**On the density and longitudinal speed of sound of crystals that contain sulfur**

The table below lists the density and longitudinal speed of sound of 16 crystals that contain sulfur. All values were calculated with PBEsol in VASP.

| crystal | density (g/cm³) | longitudinal speed of sound (km/s) |
|---|---|---|
| Al2Cu2SO3 (Pm) | 4.9 | 6.30 |
| Be2CdS3 (I-4m2) | 3.6 | 6.10 |
| ZnCu2GeS4 (I-42m) | 4.5 | 5.46 |
| Li8Se3S (Pm-3m) | 2.7 | 5.31 |
| Mg2Zn2SeS3 (P3m1) | 3.4 | 5.27 |
| Mg2ZnCdS4 (Pm) | 3.3 | 5.20 |
| Ge2SeS (R-3m) | 5.3 | 5.12 |
| Be3Cd3SeS5 (P3m1) | 4.2 | 4.99 |
| AlGaAg2S4 (I-4) | 4.4 | 4.82 |
| BeCdSeS (R3m) | 4.7 | 4.70 |
| KMnCuS2 (I-4m2) | 3.7 | 4.21 |
| NbCu3Se3S (R3m) | 5.4 | 3.76 |
| CuAgS (Cmcm) | 6.4 | 3.43 |
| CdHgTeS (P3m1) | 6.6 | 3.13 |
| Hg3TeS2 (P3m1) | 7.7 | 2.99 |
| BiSbTe2S (Pm) | 6.7 | 2.76 |

Of all crystals in the table, Hg3TeS2 has the highest density, at 7.7 g/cm³. The lowest density belongs to Li8Se3S, at 2.7 g/cm³. On the whole, the crystals with the higher longitudinal speed of sound are those with the lower density. The tendency does not hold for Al2Cu2SO3 and Mg2ZnCdS4. Although the longitudinal speed of sound is higher for Al2Cu2SO3, at 6.30 km/s compared with 5.20 km/s, its density of 4.9 g/cm³ is higher than the 3.3 g/cm³ of Mg2ZnCdS4.